Calculated effective electron mass, mean nearest-neighbour distance, band gap and effective hole mass of crystals of space group P3m1 that contain sulfur

This table holds calculated effective electron mass, mean nearest-neighbour distance, band gap and effective hole mass for 8 crystals of space group P3m1 that contain sulfur. I ran the calculations in VASP at the r2SCAN+rVV10 level.

```
crystal    electron mass (mₑ)  mean nearest-neighbour distance (Å)  band gap (eV)  hole mass (mₑ)
HgPbS2                  0.212                                2.622          0.965            0.68
HfSnSe3S                0.407                                2.647          0.603            0.29
MgPbS2                  0.513                                2.535          1.365            0.64
WMoTe2S2                0.552                                2.522          0.631            0.89
HfSnS4                  0.564                                2.554          1.482            0.93
ZrHfSeS3                0.578                                2.573          0.838            0.33
W2Mo2Se7S               0.673                                2.513          0.611            1.15
HfTiS4                  1.012                                2.483          0.649            0.70
```

Where the effective electron mass is larger, the mean nearest-neighbour distance tends to be smaller. One deviation concerns ZrHfSeS3 and MgPbS2: with 0.578 mₑ against 0.513 mₑ, ZrHfSeS3 has the larger effective electron mass, yet its mean nearest-neighbour distance, 2.573 Å, is larger than the 2.535 Å of MgPbS2.